Films that contain zinc, calculated surface energy and mean nearest-neighbour distance

We calculated surface energy and mean nearest-neighbour distance for 10 films that contain zinc with SevenNet-l3i5, using SevenNet. The table gives the results.

```
crystal          crystal structure    film  surface energy (J/m²)  mean nearest-neighbour distance (Å)
ScZn(110)                CsCl type  14.0 Å                   0.85                                 2.84
Zr2ZnNiGe2(010)               Immm   5.7 Å                   1.55                                 2.59
Zn4HgTeSe4(100)               Imm2   4.2 Å                   0.20                                 2.45
ZnSe(110)              zinc blende   6.0 Å                   0.39                                 2.43
Zn2CdS3(100)                Cmc2_1  17.8 Å                   0.35                                 2.37
Zn2SeS(11-20)                  R3m   7.8 Å                   0.38                                 2.34
MgZn2S3(11-20)                P3m1   7.7 Å                   0.49                                 2.32
ZnO(110)               zinc blende  11.3 Å                   0.89                                 1.96
ZnGeO3(10-11)                  R-3   4.1 Å                   0.64                                 1.91
ZnSiN2(11-20)                 P3m1   4.6 Å                   1.25                                 1.77
```

There is no evident relation between the surface energy and the mean nearest-neighbour distance among the crystals listed. The mean nearest-neighbour distance is largest for ScZn(110), at 2.84 Å, and smallest for ZnSiN2(11-20), at 1.77 Å.